Longitudinal speed of sound, minimum optical phonon frequency and density of crystals that contain antimony from calculation

For 15 crystals that contain antimony, the table reports longitudinal speed of sound, minimum optical phonon frequency and density. All entries come from MACE-MPA-0+D3(BJ) calculations run in MACE.

<table>
<tr><th>crystal</th><th>structure</th><th>longitudinal speed of sound (km/s)</th><th>min. optical phonon at Γ (cm⁻¹)</th><th>density (g/cm³)</th></tr>
<tr><td>Si4BiSb3O14</td><td>R-3m</td><td>7.34</td><td>−195</td><td>6.402</td></tr>
<tr><td>Sb4Te3S3</td><td>C2/m</td><td>2.80</td><td>−40</td><td>5.601</td></tr>
<tr><td>Bi5Sb3Se12</td><td>Pm</td><td>2.73</td><td>15</td><td>7.066</td></tr>
<tr><td>Ta3SbO10</td><td>Pm</td><td>6.55</td><td>15</td><td>6.949</td></tr>
<tr><td>In5Sb2AsP2</td><td>R3m</td><td>3.82</td><td>23</td><td>5.317</td></tr>
<tr><td>Ga4CdSb4S</td><td>R3m</td><td>3.94</td><td>28</td><td>5.387</td></tr>
<tr><td>In4SbAs2P</td><td>P3m1</td><td>3.91</td><td>30</td><td>5.382</td></tr>
<tr><td>Ga6SbAs5</td><td>P3m1</td><td>4.61</td><td>33</td><td>5.310</td></tr>
<tr><td>Zn4Si3GeSb8</td><td>P-4</td><td>3.95</td><td>38</td><td>5.252</td></tr>
<tr><td>AlTlSb2</td><td>P-4m2</td><td>3.49</td><td>44</td><td>6.054</td></tr>
<tr><td>Ga4SbAs2P</td><td>P3m1</td><td>4.72</td><td>44</td><td>5.100</td></tr>
<tr><td>In4SbAsP2</td><td>P-42m</td><td>4.13</td><td>49</td><td>5.203</td></tr>
<tr><td>Al3Ga3SbAs5</td><td>Cm</td><td>5.06</td><td>53</td><td>4.600</td></tr>
<tr><td>GaAlSb2</td><td>P-4m2</td><td>4.35</td><td>59</td><td>4.904</td></tr>
<tr><td>Sr4Sb2O</td><td>I4/mmm</td><td>4.13</td><td>65</td><td>4.860</td></tr>
</table>

Across the table, density mostly falls as minimum optical phonon frequency increases, so a higher minimum optical phonon frequency tends to mean a lower density. Consider AlTlSb2 and In5Sb2AsP2. Although the minimum optical phonon frequency of AlTlSb2 is higher (44 cm⁻¹ against 23 cm⁻¹), its density is higher: 6.054 g/cm³ against 5.317 g/cm³. The comparison of Bi5Sb3Se12 with Si4BiSb3O14 runs against the tendency too: minimum optical phonon frequency is 15 cm⁻¹ for Bi5Sb3Se12 and −195 cm⁻¹ for Si4BiSb3O14, so Bi5Sb3Se12 has the higher minimum optical phonon frequency, but density is 7.066 g/cm³ for Bi5Sb3Se12 and 6.402 g/cm³ for Si4BiSb3O14, which makes it higher for Bi5Sb3Se12. Sr4Sb2O has the highest minimum optical phonon frequency in the table, at 65 cm⁻¹, and Si4BiSb3O14 the lowest, at −195 cm⁻¹. Mean minimum optical phonon frequency: −38 cm⁻¹ for the 3 crystals that contain oxygen, 31 cm⁻¹ for the others. Sign convention: a negative value in the phonon frequency column marks an imaginary mode, and such a mode means the structure is unstable in this form.